**Minimum direct gap, ionisation energy, surface energy and electron affinity of films that contain arsenic**

What follows is a table of minimum direct gap, ionisation energy, surface energy and electron affinity for 10 films that contain arsenic, computed with PBEsol in VASP.

| crystal | crystal structure | film | minimum direct gap (eV) | ionisation energy (eV) | surface energy (J/m²) | electron affinity (eV) |
|---|---|---|---|---|---|---|
| Ga4InAs5(100) | I-4 | 9.1 Å | 0.9 | 5.0 | 0.9 | 4.146 |
| LiInAsCl(11-20) | R3m | 6.3 Å | 1.1 | 5.0 | 0.4 | 3.998 |
| GaInAs2(11-20) | P3m1 | 8.3 Å | 1.2 | 5.1 | 0.5 | 3.914 |
| B2SbAs(11-20) | R3m | 3.5 Å | 1.4 | 5.1 | 1.0 | 4.163 |
| AlIn3As2P2(010) | Cm | 6.2 Å | 0.6 | 5.2 | 0.7 | 4.746 |
| Al5AsP2N2(11-20) | R3m | 7.1 Å | 1.4 | 5.3 | 0.4 | 3.961 |
| Al2InSbAs2(100) | Imm2 | 4.2 Å | 1.4 | 5.3 | 0.5 | 3.853 |
| In2BAs3(11-20) | P3m1 | 4.0 Å | 1.4 | 5.3 | 0.2 | 3.866 |
| Al2AsP(11-20) | R3m | 13.8 Å | 1.2 | 5.5 | 0.9 | 4.677 |
| Cd2AsI(11-20) | R3m | 4.5 Å | 2.3 | 5.6 | 0.2 | 3.444 |

Of the crystals in the table, Cd2AsI(11-20) has the largest minimum direct gap (2.3 eV) and AlIn3As2P2(010) the smallest minimum direct gap (0.6 eV). On the whole, the minimum direct gap goes down as the electron affinity goes up: where the electron affinity is larger, the minimum direct gap is mostly smaller.

Compare B2SbAs(11-20) with GaInAs2(11-20): the electron affinity is 4.163 eV for B2SbAs(11-20) and 3.914 eV for GaInAs2(11-20), so B2SbAs(11-20) has the larger electron affinity. Even so, its minimum direct gap of 1.4 eV is larger than the 1.2 eV of GaInAs2(11-20). The 6 crystals that contain indium have a mean minimum direct gap of 1.1 eV, the others one of 1.6 eV.